Calculated substitution energy, distance to the site's neighbours and density of states near the Fermi level of gallium-doped crystals

The table lists the substitution energy, distance to the site's neighbours and density of states near the Fermi level of 10 gallium-doped crystals, calculated with PBE in the unnamed plane-wave code.

| crystal | crystal structure | defect | substitution energy (eV) | mean distance to neighbours (Å) | DOS within 0.4 eV of the Fermi level (states/eV per atom) |
|---|---|---|---|---|---|
| ZnSiAs2 | R3m | Ga-doped, cell of 28 atoms | −0.1 | 2.47 | 0.18 |
| MgAlAu2 | P6_3/mmc | Ga-doped, cell of 32 atoms | 0.3 | 2.69 | 0.23 |
| CrAl10W | P312 | Ga-doped, cell of 36 atoms | 0.4 | 2.80 | 0.25 |
| Pt2SiGe | Pmc2_1 | Ga-doped, cell of 32 atoms | −0.4 | 2.74 | 0.26 |
| NiPdSiGe | Pmn2_1 | Ga-doped, cell of 32 atoms | −0.1 | 2.61 | 0.31 |
| Co3NiSi8 | Pmmm | Ga-doped, cell of 24 atoms | 0.6 | 2.41 | 0.31 |
| Al4Cu3 | C2/m | Ga-doped, cell of 35 atoms | 0.2 | 2.75 | 0.34 |
| CoNi3Si4 | R3 | Ga-doped, cell of 32 atoms | −0.2 | 2.61 | 0.34 |
| TiTaAl8 | P2/m | Ga-doped, cell of 40 atoms | 0.1 | 2.89 | 0.53 |
| TiMoSi | Ima2 | Ga-doped, cell of 24 atoms | 1.1 | 2.60 | 0.78 |

The values show no clear connection between substitution energy and density of states near the Fermi level. The highest density of states near the Fermi level in the table is that of Ga-doped TiMoSi, 0.78 states/eV per atom, and the lowest is that of Ga-doped ZnSiAs2, 0.18 states/eV per atom. All defects are taken as neutral. Their energies refer to atoms exchanged with the pure elements.